## Maximum atomic spin moment, maximum shift of a host atom and outward shift of the neighbours across tin vacancies

Here are 13 tin vacancies. Their maximum atomic spin moment, maximum shift of a host atom and outward shift of the neighbours were calculated with PBEsol in VASP.

| crystal | crystal structure | defect | max. spin moment of an atom (μB) | max. shift of a host atom (Å) | mean outward shift of neighbours (Å) |
|---|---|---|---|---|---|
| MnAuSn | half-Heusler | Sn vacancy, cell of 23 atoms | 4.05 | 0.0 | -0.032 |
| TiFe2Sn | Heusler | Sn vacancy, cell of 31 atoms | 0.47 | 0.1 | -0.107 |
| SnO2 | P4_2/mnm | Sn vacancy, +2% biaxial strain in the (001) plane, cell of 23 atoms | 0.53 | 0.1 | 0.106 |
| Co3Sn2S2 | R-3m | Sn vacancy (6-fold site), cell of 27 atoms | 0.00 | 0.2 | 0.147 |
| HfSn3O8 | Cmmm | Sn vacancy (site 2 of 2), cell of 23 atoms | 0.60 | 0.2 | 0.142 |
| SiSn3O8 | Immm | Sn vacancy (site 2 of 2), cell of 35 atoms | 0.57 | 0.2 | 0.058 |
| SnSiO4 | Cmmm | Sn vacancy, −1.5% biaxial strain in the (010) plane, cell of 23 atoms | 0.62 | 0.2 | 0.010 |
| Si2SnO6 | C2 | Sn vacancy, cell of 35 atoms | 0.67 | 0.3 | 0.031 |
| TiSnO4 | Pmn2_1 | Sn vacancy, cell of 23 atoms | 0.55 | 0.3 | 0.132 |
| Sn2SO3 | R-3m | Sn vacancy (6-fold site), cell of 23 atoms | 0.55 | 0.4 | 0.367 |
| CdSnO3 | C2/m | Sn vacancy, cell of 29 atoms | 0.80 | 0.6 | 0.071 |
| Zn2Sn3O8 | P6_3mc | Sn vacancy, cell of 25 atoms | 0.64 | 0.6 | 0.114 |
| Si4Ge3Sn3 | R3m | Sn vacancy (next to 3 Ge and 1 Si), cell of 29 atoms | 0.00 | 0.7 | -0.642 |

I see no consistent link between the maximum atomic spin moment and the outward shift of the neighbours in these data.